Data on crystals that contain yttrium: band gap and effective electron mass

The table below lists the band gap and effective electron mass of 6 crystals that contain yttrium, calculated with r2SCAN+SOC in the unnamed plane-wave code. Structural relaxation preceded the calculations and was done with r2SCAN. The column of mean atomic mass derives from the chemical formula rather than from the calculations.

<table>
<tr><th>crystal</th><th>structure</th><th>band gap (eV)</th><th>mean atomic mass (u)</th><th>electron mass (mₑ)</th></tr>
<tr><td>YAlGa2N4</td><td>R3m</td><td>1.257</td><td>38.92</td><td>0.39</td></tr>
<tr><td>YSc2InN4</td><td>I4/mmm</td><td>1.028</td><td>43.71</td><td>0.36</td></tr>
<tr><td>YSc2GaN4</td><td>I4/mmm</td><td>0.880</td><td>38.07</td><td>0.34</td></tr>
<tr><td>YSc2AlN4</td><td>I4/mmm</td><td>0.747</td><td>32.73</td><td>0.30</td></tr>
<tr><td>YSc2AlN4</td><td>R3m</td><td>0.591</td><td>32.73</td><td>0.30</td></tr>
<tr><td>Lu2YAlN4</td><td>R3m</td><td>0.562</td><td>65.23</td><td>0.24</td></tr>
</table>

- Crystals with a larger effective electron mass mostly have a larger band gap as well.
- At 0.39 mₑ, the effective electron mass of YAlGa2N4 is the largest in the table, while Lu2YAlN4 has the smallest, 0.24 mₑ.
- For YSc2AlN4 (I4/mmm) 0.30 mₑ, YSc2GaN4 0.34 mₑ, YSc2InN4 0.36 mₑ, which differ only in one element taken down a group, the effective electron mass grows at each step.